The 12 boron-doped crystals that contain carbon in this table are compared by substitution energy and change in volume per atom. The calculations used PBEsol and were run in Quantum ESPRESSO.

```
crystal      crystal structure                                                                defect  substitution energy (eV)  change in volume (%)
NbSi2C3                   P3m1                                             B-doped, cell of 24 atoms                       1.0                  1.28
NbC                  rock salt                                             B-doped, cell of 32 atoms                       0.2                  0.52
Nb2CN                     Amm2                                             B-doped, cell of 24 atoms                       0.1                  0.68
Ti4CN3                    R-3m                                             B-doped, cell of 32 atoms                       1.0                  0.70
Ti2Si3C5                    Cm                                             B-doped, cell of 30 atoms                       1.7                  1.19
SiC                   wurtzite  B-doped, −0.75% biaxial strain in the (0001) plane, cell of 36 atoms                       2.3                  0.81
NbMoCN                    P3m1                                             B-doped, cell of 36 atoms                       0.6                  0.60
Si4SnC5                   P3m1                                             B-doped, cell of 30 atoms                       2.5                 −2.32
Si3Ge2Sn2C3               P3m1                                             B-doped, cell of 30 atoms                      −0.6                  0.54
Ta2C                 CdI2 type                                             B-doped, cell of 27 atoms                       0.7                  0.53
C                      diamond                                             B-doped, cell of 54 atoms                       1.3                  0.58
Nb4C3                     R-3m                                             B-doped, cell of 28 atoms                       0.4                  0.52
```

B-doped Si4SnC5 has the highest substitution energy in the table (2.5 eV). The lowest substitution energy is found for B-doped Si3Ge2Sn2C3 (−0.6 eV). Sorted by change in volume per atom, the crystals show no systematic order in substitution energy.

The defects are neutral, and their energies refer to atoms exchanged with the pure elements.